Here are 16 crystals of the CsCl type, with their Fermi velocity and density of states near the Fermi level as calculated with r2SCAN using Quantum ESPRESSO. These values rest on structures that had already been relaxed with a different method, PBEsol.

```
crystal,mean Fermi velocity (×10⁵ m/s),DOS within 0.2 eV of the Fermi level (states/eV per atom)
NiB,6.4,0.40
ZnCu,14.3,0.23
MnZn,5.9,0.50
SrMg,5.2,0.85
TiTa,3.9,1.90
MgAg,13.4,0.26
PdSi,9.8,0.32
FeNi,3.2,1.22
YZn,3.7,0.92
BePd,6.0,0.39
ZnNi,5.2,0.54
AlFe,3.0,1.31
BeNi,4.5,0.45
BeCo,3.6,0.86
PtSi,10.5,0.30
TiNi,3.8,1.21
```

Looking at density of states near the Fermi level alone, TiTa leads with 1.90 states/eV per atom, and ZnCu trails with 0.23 states/eV per atom. As a rule, the density of states near the Fermi level falls as the Fermi velocity rises in this table. Not every pair fits. With a Fermi velocity of 3.9 ×10⁵ m/s, TiTa is ahead of BeCo at 3.6 ×10⁵ m/s, but its density of states near the Fermi level of 1.90 states/eV per atom is higher than the 0.86 states/eV per atom of BeCo.